This table collects the calculated electron affinity and ionisation energy of 15 sheets that contain selenium. All values come from PBE0@PBE calculations carried out in GPAW 26.7.0. Before these calculations, the crystal structures were relaxed with r2SCAN+D3(BJ).

| crystal | form | electron affinity (eV) | ionisation energy (eV) |
|---|---|---|---|
| SnSeS | 2 layers | 4.727 | 7.054 |
| Sn2Se3S | 2 layers | 4.710 | 6.873 |
| Bi2Se3 | single layer | 4.597 | 6.630 |
| Zr2Se3S | 3 layers | 4.496 | 6.526 |
| Hf2SeS3 | single layer | 4.405 | 6.910 |
| Hf2Se3S | 2 layers | 4.404 | 6.461 |
| Zr2Hf3SeS9 | single layer | 4.386 | 7.108 |
| HfSeS | turned 180°, Se over Hf | 4.321 | 6.615 |
| BiSb3Te3Se3 | 2 layers | 4.285 | 5.466 |
| Bi2Sb4Te3Se6 | single layer | 4.245 | 6.028 |
| As2Se3 | 3 layers | 3.280 | 6.186 |
| GaSe | 2 layers | 3.222 | 6.239 |
| InSe | single layer | 3.106 | 6.138 |
| AlSe | 2 layers | 2.906 | 5.752 |
| WSeS | 2 layers | 2.765 | 5.128 |

Crystals with a higher ionisation energy tend to have a larger electron affinity as well. The tendency does not hold for Zr2Hf3SeS9 and Bi2Se3. Here the crystal with the higher ionisation energy, Zr2Hf3SeS9 (7.108 eV against 6.630 eV), has the smaller electron affinity (4.386 eV against 4.597 eV). The values of electron affinity span the interval between WSeS, with 2.765 eV, and SnSeS, with 4.727 eV.